Electron affinity, ionisation energy and minimum direct gap in films that contain sulfur

The table below lists the electron affinity, ionisation energy and minimum direct gap of 10 films that contain sulfur, all calculated with RPBE in VASP 6.6.1. Before these calculations, the structures had been relaxed with PBEsol.

| crystal | crystal structure | film | electron affinity (eV) | ionisation energy (eV) | minimum direct gap (eV) |
|---|---|---|---|---|---|
| Pb6SeS5(010) | C2/m | 12.6 Å | 3.26 | 4.335 | 1.1 |
| CdHgS2(100) | Pmn2_1 | 6.2 Å | 4.05 | 5.813 | 1.8 |
| In2TeS(100) | Pmn2_1 | 4.2 Å | 4.18 | 5.220 | 1.2 |
| ScAgS2(11-20) | R3m | 7.4 Å | 3.80 | 5.540 | 1.7 |
| Ge2SeS(010) | Cm | 3.8 Å | 3.77 | 4.848 | 1.5 |
| BaSeS3(001) | P2_1/m | 6.8 Å | 3.48 | 4.879 | 1.4 |
| TiSnS4(110) | Imma | 10.0 Å | 5.18 | 6.120 | 0.9 |
| Zn2SeS(11-20) | R3m | 7.8 Å | 3.41 | 5.758 | 2.3 |
| Rb2S(010) | Pnma | 10.1 Å | 1.30 | 2.774 | 1.5 |
| In2S3(0001) | R-3c | 5.9 Å | 4.28 | 5.795 | 1.5 |

Of all the entries, Rb2S(010) shows the lowest ionisation energy and TiSnS4(110) the highest, with values of 2.774 eV and 6.120 eV respectively. The ionisation energy and the electron affinity tend to rise together: most crystals with a higher ionisation energy also have a larger electron affinity. Not every pair follows this rule. With 5.758 eV against 5.220 eV, Zn2SeS(11-20) has a higher ionisation energy than In2TeS(100), but its electron affinity is smaller: 3.41 eV compared with 4.18 eV.